Work function and density of states near the Fermi level: results for films with (100) faces

Here are the calculated work function and density of states near the Fermi level of 12 films with (100) faces. Method: r2SCAN, run in VASP. The relaxed structures come from PBEsol.

| crystal | crystal structure | film | work function (eV) | DOS within 0.2 eV of the Fermi level (states/eV per atom) |
|---|---|---|---|---|
| CoNiCuRu(100) | I-4m2 | 7.1 Å | 4.98 | 1.46 |
| CoCu(100) | C2/m | 4.0 Å | 4.78 | 0.78 |
| Cu3Sn(100) | Pmmn | 6.4 Å | 4.66 | 0.36 |
| RuMoGe2(100) | P2_1 | 14.7 Å | 4.59 | 0.67 |
| Si2GeC(100) | P-4m2 | 8.7 Å | 4.51 | 0.18 |
| CoCu2(100) | I4/mmm | 3.7 Å | 4.43 | 0.44 |
| Hf4CdPt(100) | C2/m | 22.6 Å | 4.19 | 0.85 |
| Hf2Si3Ge(100) | C2 | 8.8 Å | 4.06 | 0.39 |
| HfTiSi2(100) | Pmn2_1 | 5.5 Å | 3.96 | 0.45 |
| TiCd(100) | P4/nmm | 4.3 Å | 3.81 | 1.17 |
| YTiGe(100) | P4/nmm | 10.0 Å | 3.70 | 1.15 |
| HfSi(100) | – | 10 Å, Hf at the surface | 2.68 | 0.46 |

We see no clear link between the work function and the density of states near the Fermi level here. Of all crystals here, CoNiCuRu(100) has the largest work function (4.98 eV) and HfSi(100) the smallest work function (2.68 eV).